The following table gives the band gaps of 8 crystals of space group P2/m, as calculated in VASP 6.6.1 with optB88-vdW. The structures used here come from an earlier relaxation with PBE+D3(BJ). The mean atomic mass in the table is not a result of the calculations. It follows directly from the formula.

```json
[
  {"crystal": "AlCuCl4", "mean atomic mass (u)": 39, "band gap (eV)": 1.759},
  {"crystal": "GaCuCl4", "mean atomic mass (u)": 46, "band gap (eV)": 0.648},
  {"crystal": "InCuCl4", "mean atomic mass (u)": 53, "band gap (eV)": 0.465},
  {"crystal": "HfVS4", "mean atomic mass (u)": 60, "band gap (eV)": 0.000},
  {"crystal": "ZrHfS4", "mean atomic mass (u)": 66, "band gap (eV)": 0.719},
  {"crystal": "VSnSe4", "mean atomic mass (u)": 81, "band gap (eV)": 0.000},
  {"crystal": "PtWS4", "mean atomic mass (u)": 85, "band gap (eV)": 0.000},
  {"crystal": "VGaTe4", "mean atomic mass (u)": 105, "band gap (eV)": 0.000}
]
```

For AlCuCl4 1.759 eV, GaCuCl4 0.648 eV, InCuCl4 0.465 eV, where a single element moves down its group, the band gap goes down at each step. In most cases, a larger band gap goes together with a lower mean atomic mass. One exception: ZrHfS4 has a larger band gap than InCuCl4 (0.719 eV against 0.465 eV), while the mean atomic mass of ZrHfS4 is higher (66 u against 53 u). Of the crystals in the table, 3 contain chlorine. Their mean band gap is 0.957 eV, while the remaining crystals average 0.144 eV.